Crystals that contain selenium: band gap and formation energy

Below are the calculated band gap and formation energy of 10 crystals that contain selenium. All values were obtained with r2SCAN in GPAW.

```
crystal      structure  band gap (eV)  formation energy (eV/atom)
Sn4Te3Se          C2/m            0.0                     -0.2856
Al3GaTe3Se        Immm            0.0                     -0.2860
CrGe2SeS2         Immm            0.0                     -0.3453
Ga2CuAgSe4        Aem2            0.0                     -0.5092
Zn3HgTeSe3          Cm            0.9                     -0.6140
Pb6TeSe3S2          P2            0.7                     -0.6263
Pb4Se3S         P4/mmm            0.6                     -0.6676
ZrSnPb2Se6          Cm            1.0                     -0.7230
AlInSe3            R-3            0.7                     -0.7819
BaAg2GeSeS3         Cm            0.8                     -0.9130
```

- Where the formation energy is higher, the band gap is usually smaller.
- The tendency does not hold for Zn3HgTeSe3 and AlInSe3. Although Zn3HgTeSe3 has the higher formation energy, -0.6140 eV/atom compared with -0.7819 eV/atom, its band gap of 0.9 eV is larger than the 0.7 eV of AlInSe3.
- Averaged over the 3 crystals that contain lead, the band gap is 0.8 eV, against 0.3 eV for the rest.